Here are 8 films that contain antimony with their band gap, surface energy and work function. None of these numbers were measured. They come from PBEsol calculations run in GPAW.

```
crystal          crystal structure    film  band gap (eV)  surface energy (J/m²)  work function (eV)
Mg4InSb(11-20)                R-3m   7.1 Å            0.0                  0.639               3.885
Ga3SbS4(100)                I4/mmm   5.4 Å            0.0                  0.232               4.017
ScNiSb(110)           half-Heusler   6.4 Å            0.0                  1.609               4.056
Hf3Sb2S3(10-10)              P-62m  18.8 Å            0.0                  1.294               4.421
MnPtSb(110)           half-Heusler   4.3 Å            0.0                  1.226               4.492
GeSnSb2(11-20)                 R3m   9.7 Å            0.0                  0.389               4.516
TaNbSb2(010)                  Imm2   7.4 Å            0.0                  1.928               4.559
MgSnSb2(11-20)                 R3m   6.9 Å            0.0                  0.453               4.828
```

The surface energy ranges from 0.232 J/m² for Ga3SbS4(100) up to 1.928 J/m² for TaNbSb2(010). Knowing the work function of a crystal in this table tells you little about its surface energy. Similar work function does not mean similar surface energy. MnPtSb(110) and GeSnSb2(11-20) show this, with a work function of 4.492 eV and 4.516 eV but a surface energy of 1.226 J/m² and 0.389 J/m².